Calculated values of electron affinity, band gap and ionisation energy follow for 8 films with (010) faces that contain phosphorus. Method: PBEsol. Program: GPAW. The structures had been relaxed beforehand with PBE.

| crystal | crystal structure | film | electron affinity (eV) | band gap (eV) | ionisation energy (eV) |
|---|---|---|---|---|---|
| Ga3Sb2P(010) | Imm2 | 19.0 Å | 4.35 | 0.211 | 4.566 |
| Al2GaAsP2(010) | Imm2 | 5.9 Å | 5.01 | 0.290 | 5.297 |
| AlGa3AsP3(010) | Cm | 7.9 Å | 4.09 | 1.252 | 5.344 |
| AlGa2As2P(010) | Imm2 | 4.0 Å | 3.61 | 1.781 | 5.394 |
| Al2GaInP4(010) | Cm | 7.9 Å | 4.11 | 1.400 | 5.512 |
| Al2AsP(010) | Cm | 17.9 Å | 4.53 | 0.980 | 5.513 |
| AlGaInP3(010) | Imm2 | 4.0 Å | 3.91 | 1.656 | 5.567 |
| AlGa2InP4(010) | Cm | 7.9 Å | 3.88 | 1.693 | 5.575 |

The band gap ranges from 0.211 eV for Ga3Sb2P(010) to 1.781 eV for AlGa2As2P(010). Crystals with a larger electron affinity mostly have a smaller band gap. One exception: Al2GaAsP2(010) has a larger electron affinity than Ga3Sb2P(010), 5.01 eV against 4.35 eV, but a larger band gap, 0.290 eV against 0.211 eV. Mean band gap: 1.583 eV for the 3 crystals that contain indium, 0.903 eV for the rest.